## Point defects in crystals that contain oxygen compared by maximum gap near the Fermi level, maximum atomic spin moment and distance to the site's neighbours

This covers 9 point defects in crystals that contain oxygen. The maximum gap near the Fermi level, maximum atomic spin moment and distance to the site's neighbours in the table were all obtained from PBE calculations in VASP.

| crystal | crystal structure | defect | max. gap near the Fermi level (eV) | max. spin moment of an atom (μB) | mean distance to neighbours (Å) |
|---|---|---|---|---|---|
| LiAsO3 | R-3 | 25% Sn | 2.60 | 0.2 | 2.0652 |
| Li3PO4 | Pmn2_1 | Si-doped, cell of 32 atoms | 5.74 | 0.2 | 1.6439 |
| ZrHf2TiO8 | P-42m | N-doped, cell of 24 atoms | 2.81 | 0.3 | 1.8809 |
| CaMoO4 | I4_1/a | 12.5% N | 2.04 | 0.5 | 1.8393 |
| ZnWO4 | P2/c | Cu-doped, cell of 24 atoms | 1.64 | 0.6 | 2.1244 |
| SrTiO3 | Cm | 16.7% V, +0.75% biaxial strain in the (11-20) plane | 1.21 | 0.8 | 1.9591 |
| ZnGeO3 | R-3 | 12.5% Cr | 1.09 | 2.0 | 1.9380 |
| Sr2LaFeO6 | R-3 | Na-doped, cell of 30 atoms | 0.59 | 2.4 | 2.5521 |
| Na3CoO3 | I-43m | Sn-doped, cell of 28 atoms | 0.61 | 2.7 | 2.0230 |

Broadly, the crystals with a larger maximum atomic spin moment are the ones with a smaller maximum gap near the Fermi level, though there are exceptions. It doesn't hold for N-doped ZrHf2TiO8 and LiAsO3 with 25% Sn. With 0.3 μB against 0.2 μB, N-doped ZrHf2TiO8 has the larger maximum atomic spin moment of the two, yet its maximum gap near the Fermi level (2.81 eV) is larger than that of LiAsO3 with 25% Sn (2.60 eV).